Below are 17 crystals of three elements. Their mean nearest-neighbour distance, band gap and formation energy come from revTPSS calculations carried out in VASP 6.6.1. Unlike the other columns, the mean atomic mass comes directly from the formula, not from the calculations.

```json
[
  {"crystal": "TaRu3W4 (P4/mmm)", "mean nearest-neighbour distance (Å)": 2.70, "band gap (eV)": 0.00, "formation energy (eV/atom)": 0.083, "mean atomic mass (u)": 152.4},
  {"crystal": "Cd2TeSe (P3m1)", "mean nearest-neighbour distance (Å)": 2.71, "band gap (eV)": 0.43, "formation energy (eV/atom)": -0.437, "mean atomic mass (u)": 107.8},
  {"crystal": "Cs3SbBr6 (Fm-3m)", "mean nearest-neighbour distance (Å)": 3.18, "band gap (eV)": 3.03, "formation energy (eV/atom)": -1.441, "mean atomic mass (u)": 100.0},
  {"crystal": "TaNbC (P3m1)", "mean nearest-neighbour distance (Å)": 2.19, "band gap (eV)": 0.00, "formation energy (eV/atom)": -0.621, "mean atomic mass (u)": 95.3},
  {"crystal": "ZrTaC (P3m1)", "mean nearest-neighbour distance (Å)": 2.22, "band gap (eV)": 0.00, "formation energy (eV/atom)": -0.644, "mean atomic mass (u)": 94.7},
  {"crystal": "BaBiO3 (Fm-3m)", "mean nearest-neighbour distance (Å)": 2.34, "band gap (eV)": 0.00, "formation energy (eV/atom)": -1.891, "mean atomic mass (u)": 78.9},
  {"crystal": "AlGaRu2 (P4/mmm)", "mean nearest-neighbour distance (Å)": 2.58, "band gap (eV)": 0.00, "formation energy (eV/atom)": -0.511, "mean atomic mass (u)": 74.7},
  {"crystal": "TaCrN2 (P4/mmm)", "mean nearest-neighbour distance (Å)": 2.13, "band gap (eV)": 0.00, "formation energy (eV/atom)": -0.760, "mean atomic mass (u)": 65.2},
  {"crystal": "Al2SbAs (R3m)", "mean nearest-neighbour distance (Å)": 2.52, "band gap (eV)": 0.66, "formation energy (eV/atom)": -0.231, "mean atomic mass (u)": 62.7},
  {"crystal": "Y2CdS4 (spinel)", "mean nearest-neighbour distance (Å)": 2.62, "band gap (eV)": 1.23, "formation energy (eV/atom)": -1.732, "mean atomic mass (u)": 59.8},
  {"crystal": "NbCu3S4 (P-43m)", "mean nearest-neighbour distance (Å)": 2.34, "band gap (eV)": 1.69, "formation energy (eV/atom)": -0.493, "mean atomic mass (u)": 51.5},
  {"crystal": "FeSbO3 (R3m)", "mean nearest-neighbour distance (Å)": 1.95, "band gap (eV)": 1.05, "formation energy (eV/atom)": -1.253, "mean atomic mass (u)": 45.1},
  {"crystal": "Rb3NbO8 (I-42m)", "mean nearest-neighbour distance (Å)": 1.89, "band gap (eV)": 2.82, "formation energy (eV/atom)": -1.352, "mean atomic mass (u)": 39.8},
  {"crystal": "InB3P4 (P-43m)", "mean nearest-neighbour distance (Å)": 2.10, "band gap (eV)": 0.00, "formation energy (eV/atom)": 0.112, "mean atomic mass (u)": 33.9},
  {"crystal": "TiGe2O6 (C222)", "mean nearest-neighbour distance (Å)": 1.75, "band gap (eV)": 4.31, "formation energy (eV/atom)": -2.048, "mean atomic mass (u)": 32.1},
  {"crystal": "Mg3CdO4 (Pm-3m)", "mean nearest-neighbour distance (Å)": 2.21, "band gap (eV)": 1.06, "formation energy (eV/atom)": -2.228, "mean atomic mass (u)": 31.2},
  {"crystal": "Sc2BC2 (I4/mmm)", "mean nearest-neighbour distance (Å)": 1.79, "band gap (eV)": 0.00, "formation energy (eV/atom)": -0.700, "mean atomic mass (u)": 24.9}
]
```

A higher mean atomic mass tends to go with a larger mean nearest-neighbour distance in this table. For TaNbC and Y2CdS4, the mean atomic mass is 95.3 u and 59.8 u, and the mean nearest-neighbour distance is 2.19 Å and 2.62 Å. Here the crystal with the higher mean atomic mass has the smaller mean nearest-neighbour distance, against the tendency. The largest mean nearest-neighbour distance belongs to Cs3SbBr6, at 3.18 Å. The smallest belongs to TiGe2O6, at 1.75 Å.